A table of mean nearest-neighbour distance and surface energy for films that contain aluminium

For each of 12 films that contain aluminium, we calculated the mean nearest-neighbour distance and surface energy with PET-OMAD-S, using UPET 0.3.1, and the results are collected in the table below.

| crystal | crystal structure | film | mean nearest-neighbour distance (Å) | surface energy (J/m²) |
|---|---|---|---|---|
| GaAlN2(11-20) | R-3m | 4.4 Å | 2.0004 | 2.73 |
| InAlN2(11-20) | R-3m | 9.2 Å | 2.0299 | 1.97 |
| TiAl(110) | P4/mmm | 10.0 Å | 2.7681 | 1.79 |
| Al4CuRh(100) | I422 | 6.0 Å | 2.4570 | 1.69 |
| AlGaO3(11-20) | R-3 | 4.9 Å | 1.8362 | 1.69 |
| Al4RuMo(010) | Cmmm | 8.5 Å | 2.5740 | 1.29 |
| AlAg(11-20) | R-3m | 10.2 Å | 2.7187 | 1.16 |
| Al6Cu(100) | C2/m | 8.9 Å | 2.6553 | 1.10 |
| AlP(10-10) | wurtzite | 13.4 Å | 2.3325 | 0.90 |
| AlGa2In3As3P3(010) | Cm | 6.1 Å | 2.4266 | 0.60 |
| AlCuS2(110) | I-42d | 5.6 Å | 2.2186 | 0.54 |
| AlIn2Sb2As(11-20) | P3m1 | 6.7 Å | 2.6483 | 0.44 |

Of all the crystals in the table, TiAl(110) has the largest mean nearest-neighbour distance, at 2.7681 Å, and AlGaO3(11-20) the smallest mean nearest-neighbour distance, at 1.8362 Å. The surface energy and the mean nearest-neighbour distance seem to vary independently in this set of crystals, with no clear pattern linking them.